### Listing of change in volume per atom and distance to the site's neighbours for point defects in crystals that contain magnesium

We calculate change in volume per atom and distance to the site's neighbours for 18 point defects in crystals that contain magnesium with PET-OMat-S+D3(BJ), using UPET, and list them below.

| crystal | crystal structure | defect | change in volume (%) | mean distance to neighbours (Å) |
|---|---|---|---|---|
| MgIn2S4 | I4_1/amd | Si-doped, cell of 28 atoms | -2.963 | 2.37 |
| MgGa2GeN4 | I-4 | Si-doped, cell of 40 atoms | -1.340 | 1.78 |
| MgTe | R3m | Cl-doped, cell of 24 atoms | -1.300 | 2.71 |
| Mg6BiSbAs2 | Fmm2 | Ge-doped, cell of 50 atoms | -0.897 | 2.62 |
| Mg2ZnO3 | P-6m2 | Cu-doped, cell of 36 atoms | -0.335 | 2.05 |
| MgZnO2 | P3m1 | 11.1% Al | -0.183 | 1.80 |
| MgZn3O4 | Amm2 | N-doped, cell of 32 atoms | -0.141 | 1.96 |
| MgHg4S5 | I-4m2 | 10% P | -0.058 | 2.46 |
| MgS | P6_3mc | Hg-doped, cell of 48 atoms | 0.632 | 2.56 |
| MgZn5O6 | P3m1 | 6.67% Ga | 0.704 | 1.90 |
| KMgF3 | cubic perovskite | Rb-doped, cell of 35 atoms | 0.817 | 2.87 |
| MgGeN2 | Pna2_1 | Ga-doped, cell of 32 atoms | 0.849 | 1.94 |
| MgGeO3 | Cm | Ga-doped, cell of 30 atoms | 1.097 | 2.05 |
| Mg3ZnO4 | P4/mmm | F-doped, +1.6% biaxial strain in the (001) plane, cell of 32 atoms | 1.815 | 2.25 |
| Mg2SiO4 | P-3m1 | 12.5% Na | 2.214 | 2.23 |
| Mg3N2 | P6_3/mmc | S-doped, cell of 70 atoms | 2.288 | 2.32 |
| Mg2PN3 | Cmc2_1 | 25% Sb | 10.643 | 2.48 |
| MgO | rock salt | 12.5% Bi | 15.851 | 2.37 |

Knowing the change in volume per atom of a crystal here says little about its distance to the site's neighbours. The change in volume per atom ranges from -2.963 % for Si-doped MgIn2S4 to 15.851 % for MgO with 12.5% Bi.